Using VASP at the PBE level, I obtained the density of states near the Fermi level and formation energy of 9 crystals of space group P-62m, as listed below.

```
crystal   DOS within 0.2 eV of the Fermi level (states/eV per atom)  formation energy (eV/atom)
Hf3As2S3                                                        0.2                     −1.0950
TaAs                                                            0.4                      0.0733
NbWSi                                                           0.4                     −0.4450
Hf6Sn2B                                                         0.5                     −0.4001
MgIn5                                                           0.5                     −0.0109
LiLaNi                                                          0.6                     −0.1750
PdIrGe                                                          0.6                     −0.2515
Mn2P                                                            0.9                     −0.5439
Ta6Si2B                                                         1.0                     −0.4432
```

In this table I find no clear relation between the density of states near the Fermi level and the formation energy. In this table TaAs has the highest formation energy, 0.0733 eV/atom, and Hf3As2S3 the lowest, −1.0950 eV/atom.